## Band gaps in crystals of space group P3m1

Calculations with MS2 in GPAW 26.7.0 gave the band gaps of 13 crystals of space group P3m1. The table shows the results. The geometries come from an earlier relaxation with PBEsol. The mean atomic mass is not a calculated result. It follows from the formula.

```
crystal,mean atomic mass (u),band gap (eV)
GeSn,96,0.0
Ge3TeSeS,76,0.4
AlGaInAs3,73,0.6
Zn5PbS6,61,0.6
CsTiTlF6,55,4.4
LaYO3,55,4.3
Al2GaSbP2,51,0.4
AlNiCu,50,0.0
MgZn5S6,45,2.7
Si6GeSn,45,0.2
Si3Ge3C2,41,0.0
AlGaCO,31,0.0
Si3GeC4,26,2.2
```

We find no clear link between the mean atomic mass and the band gap here.